## Outward shift of the neighbours and maximum shift of a host atom in point defects in crystals that contain aluminium

The outward shift of the neighbours and maximum shift of a host atom shown here were calculated for 7 point defects in crystals that contain aluminium with UPET 0.3.1 at the PET-OMAD-S level.

| crystal | crystal structure | defect | mean outward shift of neighbours (Å) | max. shift of a host atom (Å) |
|---|---|---|---|---|
| SrAl2Ga2 | Imm2 | Sr-on-Al antisite (5-fold site), cell of 25 atoms | 0.39 | 0.583 |
| AlGa2As3 | Imm2 | As vacancy (next to 1 Al and 3 Ga), cell of 29 atoms | -0.22 | 0.486 |
| AlInO3 | R32 | Al-on-In antisite, cell of 40 atoms | -0.17 | 0.237 |
| BaAl2 | cubic Laves | Al vacancy, cell of 23 atoms | 0.18 | 0.204 |
| Al12Mo | Im-3 | Mo-on-Al antisite, cell of 26 atoms | -0.04 | 0.145 |
| TaNbAl6 | Cmmm | Nb vacancy, −0.75% biaxial strain in the (010) plane, cell of 31 atoms | -0.03 | 0.137 |
| Al2Mo | P4/mmm | Mo vacancy, cell of 35 atoms | -0.03 | 0.051 |

The table shows no clear relation between outward shift of the neighbours and maximum shift of a host atom. The Sr-on-Al antisite in SrAl2Ga2 has the largest outward shift of the neighbours in the table (0.39 Å), and the As vacancy in AlGa2As3 has the smallest outward shift of the neighbours (-0.22 Å).